Crystals that contain cobalt, calculated degree of spin polarisation near the Fermi level and mean nearest-neighbour distance

Listed below are the degree of spin polarisation near the Fermi level and mean nearest-neighbour distance of 9 crystals that contain cobalt. All values were obtained from calculations with WC in GPAW.

| crystal | structure | degree of spin polarisation (%) | mean nearest-neighbour distance (Å) |
|---|---|---|---|
| NbCo2Pt | P4/mmm | 33 | 2.616 |
| CoRu | CsCl type | 50 | 2.508 |
| GaCo3N | Pm-3m | 22 | 2.011 |
| CoCu2 | CdI2 type | 54 | 2.485 |
| AlCo | R-3m | 23 | 2.475 |
| CoPb | CsCl type | 23 | 2.812 |
| CoAg | P4/mmm | 76 | 2.647 |
| CoH | rock salt | 55 | 1.833 |
| ZnCo3C | Pm-3m | 53 | 2.004 |

CoAg is found to have the highest degree of spin polarisation near the Fermi level in the table (76 %), while GaCo3N has the lowest (22 %). No clear relation between the mean nearest-neighbour distance and the degree of spin polarisation near the Fermi level is seen in this table. CoRu (mean nearest-neighbour distance 2.508 Å, degree of spin polarisation near the Fermi level 50 %) and AlCo (mean nearest-neighbour distance 2.475 Å, degree of spin polarisation near the Fermi level 23 %) agree closely in the first property but not in the second.